The table lists maximum atomic spin moment and density for 12 crystals of space group P3m1, all calculated with PBE in VASP.

```
crystal,max. spin moment of an atom (μB),density (g/cm³)
Zn2CuO3,0.151,5.50
CuGeO2,0.168,5.19
NiPt,0.821,15.50
TaCrMo4N6,1.323,9.72
Co3CuAg2,1.737,9.34
Co8RhRu,1.740,9.67
Co5NiAg6,1.856,9.55
MgCdCo4O6,2.538,5.13
MnCo9PdPt,3.041,10.27
MnFePd9Pt,3.982,11.61
MgMn5Se3S3,4.401,3.60
LaGdO3,6.774,7.35
```

In this table the maximum atomic spin moment and the density show no clear relation. For the 3 crystals that contain copper, the mean maximum atomic spin moment comes to 0.685 μB. The other crystals give a mean of 2.942 μB. Of the crystals in the table, LaGdO3 has the largest maximum atomic spin moment, 6.774 μB, and Zn2CuO3 the smallest maximum atomic spin moment, 0.151 μB.